## Comparing films that contain silver by mean nearest-neighbour distance, surface energy and work function

For each of 12 films that contain silver, the table gives the mean nearest-neighbour distance, surface energy and work function, computed with PBE using the VASP 6.6.1 code.

```
crystal          crystal structure    film  mean nearest-neighbour distance (Å)  surface energy (J/m²)  work function (eV)
InAg3(11-20)                 P-6m2   6.1 Å                                 2.85                    0.6                4.14
SrAg2(110)                    Imma   6.2 Å                                 2.96                    0.7                3.26
Co3Ag(100)                  I4/mmm   7.4 Å                                 2.46                    1.6                4.51
MgNi2AgGe2(100)             Pmn2_1   8.1 Å                                 2.47                    1.1                4.39
InAgAu3(11-20)                P3m1   9.2 Å                                 2.79                    0.6                4.62
AgW2(11-20)              CdI2 type   4.6 Å                                 2.60                    2.0                4.88
Al2NiCu2Ag(110)               P4mm   8.6 Å                                 2.52                    1.1                4.64
InAg(100)                     C2/m  12.0 Å                                 2.97                    0.4                4.10
MgAgSb(100)                 P4/nmm   8.9 Å                                 2.84                    0.4                3.74
AgAs2(001)                    Pnnm   9.1 Å                                 2.53                    0.6                4.23
InAgO2(10-10)                 R-3m   4.8 Å                                 2.07                    1.4                5.53
AgO(001)                    P2_1/c  10.7 Å                                 2.06                    0.9                5.86
```

The work function spans the range from 3.26 eV for SrAg2(110) to 5.86 eV for AgO(001). On the whole, crystals with a larger work function have a smaller mean nearest-neighbour distance, though the rule is not strict. One pair that breaks the pattern is AgW2(11-20) and Co3Ag(100). Although AgW2(11-20) has a larger work function (4.88 eV, compared with 4.51 eV for Co3Ag(100)), its mean nearest-neighbour distance is larger (2.60 Å, compared with 2.46 Å).